This table holds calculated Debye temperature, Grüneisen parameter and band gap for 6 crystals that contain gallium. The method is PBEsol, and the program is VASP 6.6.1.

```
crystal   structure  elastic Debye temperature (K)  Grüneisen parameter at 300 K  band gap (eV)
Ga2InP3       I-4m2                            374                         0.675            1.1
ScGaInN3       P3m1                            589                         2.142            1.6
Ga4AsP3         R3m                            405                         0.744            1.2
LaGa2        P6/mmm                            336                         1.466            0.0
GaB3N4        P-43m                           1232                         0.981            3.6
GaIn3Sb4      P-43m                            205                         0.632            0.0
```

A larger band gap tends to go with a higher Debye temperature.